## Density of states near the Fermi level and work function in films with (010) faces

Calculations with r2SCAN+rVV10 in VASP give the density of states near the Fermi level and work function shown here. The set holds 9 films with (010) faces. Structure relaxation was done separately, with PBE.

| crystal | crystal structure | film | DOS within 0.2 eV of the Fermi level (states/eV per atom) | work function (eV) |
|---|---|---|---|---|
| PtSi(010) | Pnma | 5.5 Å | 0.368 | 4.950 |
| AlMo3(010) | Immm | 8.8 Å | 0.805 | 4.881 |
| PtW2Si2Ge(010) | – | 8 Å, Pt at the surface | 0.663 | 4.835 |
| TaW2CN2(010) | Amm2 | 13.2 Å | 0.254 | 4.827 |
| TiMo2(010) | Fmmm | 9.1 Å | 0.992 | 4.678 |
| TaVH(010) | Fdd2 | 6.8 Å | 0.715 | 4.533 |
| Ti2Al3Ir(010) | – | 12 Å, Ir at the surface | 0.697 | 4.257 |
| TiAlAs(010) | Fdd2 | 6.7 Å | 0.812 | 3.994 |
| ZrHfH4(010) | C2/m | 3.5 Å | 0.416 | 2.751 |

Knowing the density of states near the Fermi level of a crystal here does not help predict its work function. Group the crystals by whether they contain titanium. There are 3 that do, with a mean density of states near the Fermi level of 0.834 states/eV per atom. The others have a mean of 0.537 states/eV per atom.